Table of net spin moment per atom, work function and density of states near the Fermi level: films with (111) faces

Calculated with LDA in GPAW 26.7.0, the net spin moment per atom, work function and density of states near the Fermi level of 6 films with (111) faces are listed here. Relaxation of the structures was done earlier, with PBEsol.

| crystal | crystal structure | film | net moment per atom (μB) | work function (eV) | DOS within 0.2 eV of the Fermi level (states/eV per atom) |
|---|---|---|---|---|---|
| Mo3S2O4(111) | – | 8 Å, S at the surface | 0.184 | 5.70 | 0.7 |
| Co(111) | fcc | 18.0 Å | 1.587 | 5.42 | 1.1 |
| MnBe3(111) | Cu3Au type | 9.3 Å | 0.042 | 5.29 | 0.5 |
| Co2Pd3(111) | – | 11 Å, Co at the surface | 0.979 | 5.11 | 1.3 |
| FeCo3(111) | Cu3Au type | 6.0 Å | 1.873 | 4.27 | 1.1 |
| VCo2Si3(111) | – | 12 Å, V at the surface | 0.000 | 3.69 | 0.5 |

Broadly, net spin moment per atom rises with density of states near the Fermi level. An exception is Co2Pd3(111). Its density of states near the Fermi level, 1.3 states/eV per atom, is higher than that of FeCo3(111), 1.1 states/eV per atom, but its net spin moment per atom, 0.979 μB, is smaller than the 1.873 μB of FeCo3(111).